### Crystals that contain scandium, with computed minimum direct gap, density, effective hole mass and volume per atom

Listed below are the minimum direct gap, density, effective hole mass and volume per atom of 8 crystals that contain scandium. None of the values is taken from experiment: each was calculated with PBE, with GPAW used for the runs.

| crystal | minimum direct gap (eV) | density (g/cm³) | hole mass (mₑ) | volume per atom (Å³) |
|---|---|---|---|---|
| ScZn2CuSe4 (I-42m) | 1.40 | 4.8 | 1.0 | 24.2 |
| Rb2KScH6 (Fm-3m) | 2.96 | 2.3 | 1.6 | 19.3 |
| Sc2SnPbO6 (R-3) | 3.34 | 5.9 | 5.9 | 14.5 |
| ScIn2BN4 (Pm) | 0.98 | 5.5 | 0.8 | 13.0 |
| LuMgScO4 (I4mm) | 3.06 | 6.3 | 1.2 | 11.5 |
| ScHf2TaO8 (I-4) | 3.96 | 8.8 | 1.8 | 11.2 |
| KScZn2F8 (Cm) | 4.55 | 3.5 | 5.9 | 14.4 |
| LuScO3 (P3m1) | 3.89 | 7.3 | 0.9 | 12.2 |

The largest volume per atom in the table is found for ScZn2CuSe4, at 24.2 Å³, and the smallest volume per atom for ScHf2TaO8, at 11.2 Å³. Crystals with a higher density are generally found to have a smaller volume per atom, although the trend is not followed in every case. The trend does not hold for ScZn2CuSe4 and Rb2KScH6: although ScZn2CuSe4 has the higher density of the two (4.8 g/cm³ against 2.3 g/cm³), its volume per atom of 24.2 Å³ is larger than the 19.3 Å³ of Rb2KScH6. That ScZn2CuSe4 is denser than Rb2KScH6 follows from the mean atomic masses, 69.39 u and 26.10 u. The heavier atoms of ScZn2CuSe4 outweigh the effect of its larger volume per atom. A mean volume per atom of 12.3 Å³ is obtained for the 4 crystals that contain oxygen, and one of 17.7 Å³ for the rest.